Mean nearest-neighbour distance and net spin moment per atom across crystals of space group R-3m

Calculated mean nearest-neighbour distance and net spin moment per atom for 8 crystals of space group R-3m follow. Method: LDA, program: VASP 6.6.1. Mean atomic mass is not a calculated result. It follows from the formula.

| crystal | mean atomic mass (u) | mean nearest-neighbour distance (Å) | net moment per atom (μB) |
|---|---|---|---|
| FeW3 | 151.84 | 2.6540 | 0.473 |
| CoW | 121.39 | 2.6014 | 0.000 |
| CoRh | 80.92 | 2.5310 | 0.678 |
| Fe3Rh | 67.61 | 2.4600 | 1.987 |
| NiCu | 61.12 | 2.4445 | 0.000 |
| NaCrO2 | 26.75 | 2.0668 | 0.750 |
| VOF | 28.65 | 2.0412 | 0.667 |
| Li2FeNi3O8 | 26.70 | 1.8732 | 0.013 |

Of all entries, FeW3 shows the largest mean nearest-neighbour distance (2.6540 Å) and Li2FeNi3O8 the smallest (1.8732 Å). Crystals with a larger mean nearest-neighbour distance mostly have a higher mean atomic mass as well. NaCrO2 and VOF break the pattern. Mean nearest-neighbour distance: 2.0668 Å for NaCrO2, 2.0412 Å for VOF. Mean atomic mass: 26.75 u for NaCrO2, 28.65 u for VOF, so the mean atomic mass of NaCrO2 is lower.